### Calculated ionisation energy, electron affinity and minimum direct gap for films with (11-20) faces

We calculated the ionisation energy, electron affinity and minimum direct gap of 7 films with (11-20) faces. The method was PBE+D3(BJ). The program was CP2K 2026.2. The results are collected in the table below. The crystal structures were relaxed before these calculations. This was done with another method, r2SCAN.

| crystal | crystal structure | film | ionisation energy (eV) | electron affinity (eV) | minimum direct gap (eV) |
|---|---|---|---|---|---|
| MgSe(11-20) | wurtzite | 6.3 Å | 6.0 | 3.20 | 2.793 |
| Cd3Hg2Se2S3(11-20) | R3m | 4.3 Å | 5.6 | 3.83 | 1.774 |
| Cd2Hg2Te3Se(11-20) | R3m | 4.6 Å | 5.3 | 3.49 | 1.762 |
| AlGa2AsP2(11-20) | P3m1 | 7.9 Å | 5.4 | 4.18 | 1.528 |
| Mg2Hg2SeS3(11-20) | R3m | 10.5 Å | 5.9 | 4.48 | 1.402 |
| Ga2SbAs(11-20) | P3m1 | 8.4 Å | 4.9 | 3.82 | 1.199 |
| AlGa4As5(11-20) | R3m | 6.0 Å | 5.0 | 4.63 | 0.576 |

There is a tendency in the table. Crystals with a larger minimum direct gap generally show a smaller electron affinity. It holds for most crystals, but not necessarily for all. Here is one exception. The minimum direct gap of AlGa2AsP2(11-20) is 1.528 eV, and that of Ga2SbAs(11-20) is 1.199 eV. So AlGa2AsP2(11-20) has the larger minimum direct gap. But the electron affinity of AlGa2AsP2(11-20) is larger: 4.18 eV, compared with 3.82 eV for Ga2SbAs(11-20). Let us start with the minimum direct gap. MgSe(11-20) has the largest minimum direct gap in the table, at 2.793 eV. AlGa4As5(11-20) has the smallest, at 0.576 eV. Let us compare averages. The 4 crystals that contain selenium have a mean minimum direct gap of 1.933 eV. The rest have a mean minimum direct gap of 1.101 eV.